# Calculated outward shift of the neighbours and gap between filled and empty levels of tellurium vacancies

The table lists the outward shift of the neighbours and gap between filled and empty levels of 12 tellurium vacancies, calculated with r2SCAN+D3(BJ) in VASP 6.6.1.

```
crystal,crystal structure,defect,mean outward shift of neighbours (Å),gap between filled and empty levels (eV)
Te,P3_221,"Te vacancy, cell of 26 atoms",-0.3,0.000
Ga4TeSe2S,P3m1,"Te vacancy, cell of 31 atoms",-0.3,0.492
Ga2TeSe,P6_3mc,"Te vacancy, cell of 31 atoms",-0.2,0.235
BiSb5Te9,P3m1,"Te vacancy (site 1 of 9), cell of 44 atoms",-0.1,0.094
ScSb3Te4Se2,Pm,"Te vacancy (site 2 of 4), cell of 29 atoms",-0.1,0.575
BiSb3Te3Se3,R3m,"Te vacancy (site 3 of 3), cell of 29 atoms",-0.1,0.230
Bi3SbTe4S2,R3m,"Te vacancy (next to 6 Bi), cell of 29 atoms",-0.1,0.466
Sb2Te3,R-3m,"Te vacancy (6-fold site), cell of 34 atoms",-0.1,0.000
BiSb3Te6,R3m,"Te vacancy (site 2 of 6), cell of 29 atoms",-0.1,0.303
Mo2TeSe3,P3m1,"Te vacancy, cell of 23 atoms",-0.1,0.344
Sb6Te8Se,Cm,"Te vacancy (site 4 of 5), cell of 29 atoms",-0.1,0.305
Mo2TeSeS2,P3m1,"Te vacancy, cell of 23 atoms",-0.1,0.000
```

Knowing the outward shift of the neighbours of a crystal in this table says little about its gap between filled and empty levels.